## Table of volume per atom and band gap on the k-point mesh for crystals that contain oxygen

Here we look at 9 crystals that contain oxygen. The table shows their volume per atom and band gap on the k-point mesh. We calculated these values with PBE+U, using VASP. Gaps under 0.1 eV are given as zero.

<table>
<tr><th>crystal</th><th>structure</th><th>volume per atom (Å³)</th><th>gap on the k-point mesh (eV)</th></tr>
<tr><td>Li3VNi3O8</td><td>R-3m</td><td>9.61</td><td>0.00</td></tr>
<tr><td>Ni2Sn2O7</td><td>Fd-3m</td><td>10.78</td><td>0.00</td></tr>
<tr><td>NaVSi2O6</td><td>C2/c</td><td>11.19</td><td>2.30</td></tr>
<tr><td>MnCdSiO5</td><td>C2/c</td><td>11.39</td><td>0.84</td></tr>
<tr><td>Ca6MnFe3O12</td><td>C2</td><td>12.24</td><td>1.00</td></tr>
<tr><td>LiMnAgO2</td><td>C2/c</td><td>12.80</td><td>0.80</td></tr>
<tr><td>CaErMn2O5</td><td>Pmc2_1</td><td>13.16</td><td>0.00</td></tr>
<tr><td>Y4CoO7</td><td>P-1</td><td>13.39</td><td>2.15</td></tr>
<tr><td>Na3Fe2O4</td><td>Cmcm</td><td>14.44</td><td>0.55</td></tr>
</table>

Which crystal has the largest volume per atom? The answer is Na3Fe2O4, with 14.44 Å³. The smallest volume per atom is found for Li3VNi3O8, with 9.61 Å³. We looked for a connection between the band gap on the k-point mesh and the volume per atom. In this table, none is clearly visible.